**Overview of maximum gap near the Fermi level and maximum atomic spin moment in point defects in crystals that contain calcium**

Calculated with SCAN in VASP, the maximum gap near the Fermi level and maximum atomic spin moment of 6 point defects in crystals that contain calcium are collected in the table below. r2SCAN was used beforehand to relax the crystal structures.

| crystal | crystal structure | defect | max. gap near the Fermi level (eV) | max. spin moment of an atom (μB) |
|---|---|---|---|---|
| SrCaTi2O6 | I-42m | Ti vacancy, cell of 39 atoms | 1.97 | 0.411 |
| Ca2PbO4 | Pbam | Ca vacancy, cell of 27 atoms | 1.39 | 0.590 |
| CaH2CClO3 | C2/m | La-doped, cell of 32 atoms | 3.24 | 0.151 |
| CaMgF4 | I4_1md | Au-doped, cell of 24 atoms | 2.08 | 0.681 |
| CaMo2PbO8 | I-4 | 12.5% Cl | 1.86 | 0.771 |
| CsCaBr3 | P6_3/mmc | Br vacancy, cell of 29 atoms | 3.63 | 0.068 |

The largest maximum gap near the Fermi level in the table belongs to the Br vacancy in CsCaBr3 (3.63 eV), the smallest to the Ca vacancy in Ca2PbO4 (1.39 eV). In most cases, the crystals whose maximum gap near the Fermi level is larger have a smaller maximum atomic spin moment. One exception is Au-doped CaMgF4: its maximum gap near the Fermi level is larger than that of the Ti vacancy in SrCaTi2O6 (2.08 eV against 1.97 eV), yet its maximum atomic spin moment is larger (0.681 μB against 0.411 μB).